Crystals that contain bismuth and their calculated Young's modulus, maximum zone-centre phonon frequency without LO shift, Poisson's ratio and transverse speed of sound

Listed below are the Young's modulus, maximum zone-centre phonon frequency without LO shift, Poisson's ratio and transverse speed of sound of 13 crystals that contain bismuth. The values were calculated with MACE 0.3.16 at the MACE-MPA-0 level.

| crystal | structure | Young's modulus (GPa) | max. phonon at Γ, no LO shift (cm⁻¹) | Poisson's ratio | transverse speed of sound (km/s) |
|---|---|---|---|---|---|
| CuAuSn6Bi2 | C2 | 22 | 129 | 0.42 | 0.938 |
| Bi5Sb3 | R3m | 29 | 130 | 0.35 | 1.142 |
| GeSnBi4Te8 | C2/m | 23 | 131 | 0.39 | 1.064 |
| Pd4Bi3Sb | P-6m2 | 66 | 161 | 0.37 | 1.496 |
| ZnInNiBi | P3m1 | 66 | 186 | 0.31 | 1.682 |
| AlGaBi2 | Pmc2_1 | 45 | 248 | 0.33 | 1.625 |
| Hf3Bi2S3 | P-62m | 79 | 277 | 0.30 | 1.825 |
| Ba2BiPO6 | Fm-3m | 150 | 664 | 0.31 | 2.817 |
| TaPb2BiO6 | Pmna | 109 | 689 | 0.33 | 2.078 |
| NiSiBi2O6 | R3 | 160 | 710 | 0.28 | 2.693 |
| KHf2BiO6 | Amm2 | 180 | 751 | 0.28 | 2.961 |
| ZrWBi2O8 | C2 | 113 | 769 | 0.29 | 2.321 |
| Y2BiSbO7 | Imma | 191 | 798 | 0.28 | 3.367 |

Among the crystals listed, Y2BiSbO7 exhibits the highest transverse speed of sound, at 3.367 km/s, while CuAuSn6Bi2 exhibits the lowest, at 0.938 km/s. A broad positive correlation between transverse speed of sound and Young's modulus is observed, with a higher transverse speed of sound mostly going together with a higher Young's modulus. One counterexample is found in AlGaBi2, whose transverse speed of sound is higher than that of Pd4Bi3Sb (1.625 km/s against 1.496 km/s) while its Young's modulus is lower (45 GPa against 66 GPa).